### Sulfur-doped crystals and their gap between filled and empty levels and distance to the site's neighbours

Listed below are 9 sulfur-doped crystals together with their gap between filled and empty levels and distance to the site's neighbours. These values were obtained from calculations with r2SCAN performed in the unnamed plane-wave code.

```
crystal      crystal structure                     defect  gap between filled and empty levels (eV)  mean distance to neighbours (Å)
AlN                   wurtzite  S-doped, cell of 48 atoms                                      0.00                             2.23
In3CuP2Te2               P-4m2  S-doped, cell of 32 atoms                                      0.00                             2.66
Ac2BrClO2                 P4mm  S-doped, cell of 24 atoms                                      0.76                             3.64
HgP4                    P2_1/c  S-doped, cell of 30 atoms                                      0.00                             2.20
Cu2ZnSnSe4                 I-4  S-doped, cell of 40 atoms                                      0.10                             2.35
CdCuAgSnSe4                I-4  S-doped, cell of 40 atoms                                      0.04                             2.46
MgZn2O3                   Pmm2  S-doped, cell of 48 atoms                                      1.90                             2.29
ZnSnP2                   I-42d  S-doped, cell of 32 atoms                                      0.00                             2.52
Ga2AsP                      Pm  S-doped, cell of 24 atoms                                      0.00                             2.47
```

No clear relation between the distance to the site's neighbours and the gap between filled and empty levels was evident in this table. Among these crystals, S-doped HgP4 had the smallest distance to the site's neighbours (2.20 Å) and S-doped Ac2BrClO2 the largest (3.64 Å).